# Calculated mean nearest-neighbour distance and effective electron mass of crystals of space group Amm2 that contain nitrogen

For 9 crystals of space group Amm2 that contain nitrogen, the mean nearest-neighbour distance and effective electron mass were obtained from PBE+D3(BJ) calculations carried out with VASP 6.6.1, and the results are collected in the following table. The mean atomic mass given in the table is derived from the composition rather than from the calculations.

```
crystal     mean nearest-neighbour distance (Å)  mean atomic mass (u)  electron mass (mₑ)
AlB7N8                                   1.4642                 13.42                 0.6
ScB7N8                                   1.4791                 14.54                 1.3
InB7N8                                   1.4794                 18.91                 0.6
AlB5PN5                                  1.5010                 15.17                 0.5
AlB2N3                                   1.5462                 15.10                 0.7
GaB5P2N4                                 1.5610                 20.15                 0.3
B3PN2                                    1.5641                 15.24                 0.2
Al2InB3N6                                1.6025                 23.77                 0.5
Al3B3As2N4                               1.6346                 26.60                 0.4
```

As a rule, those crystals whose mean nearest-neighbour distance is larger have an effective electron mass that is smaller. Not every crystal fits. Al2InB3N6 has a larger mean nearest-neighbour distance than GaB5P2N4 (1.6025 Å against 1.5610 Å), but a larger effective electron mass (0.5 mₑ against 0.3 mₑ). Although the mean nearest-neighbour distance of ScB7N8 (1.4791 Å) is close to that of InB7N8 (1.4794 Å), the two differ markedly in effective electron mass, with 1.3 mₑ and 0.6 mₑ.